What follows are the calculated effective electron mass and band gap of 9 crystals of three elements. The method was r2SCAN, and the program was GPAW. The crystal structures were relaxed beforehand with PBE. No calculation was needed for the mean atomic mass. The chemical formula fixes it.

| crystal | structure | electron mass (mₑ) | band gap (eV) | mean atomic mass (u) |
|---|---|---|---|---|
| Hf2GeO6 | C222 | 0.618 | 4.89 | 58.4 |
| Sc3AlO6 | R3 | 2.544 | 4.87 | 25.8 |
| CdSnF6 | R-3 | 0.539 | 4.62 | 43.1 |
| YGaO3 | R-3c | 0.511 | 4.35 | 41.3 |
| RbLuS2 | R-3m | 0.513 | 2.73 | 81.1 |
| K2NiF6 | Fm-3m | 2.998 | 2.40 | 27.9 |
| LiPbI3 | cubic perovskite | 0.180 | 1.68 | 119.0 |
| In2SeS | Pmn2_1 | 0.358 | 1.54 | 85.2 |
| Zn3CdO4 | Amm2 | 0.155 | 0.70 | 46.6 |

Crystals with a larger effective electron mass tend to have a larger band gap as well. K2NiF6 and CdSnF6 break the pattern. The effective electron mass of K2NiF6, 2.998 mₑ, is larger than the 0.539 mₑ of CdSnF6. Even so, its band gap is smaller: 2.40 eV against 4.62 eV. Hf2GeO6 has the largest band gap in the table. The smallest belongs to Zn3CdO4.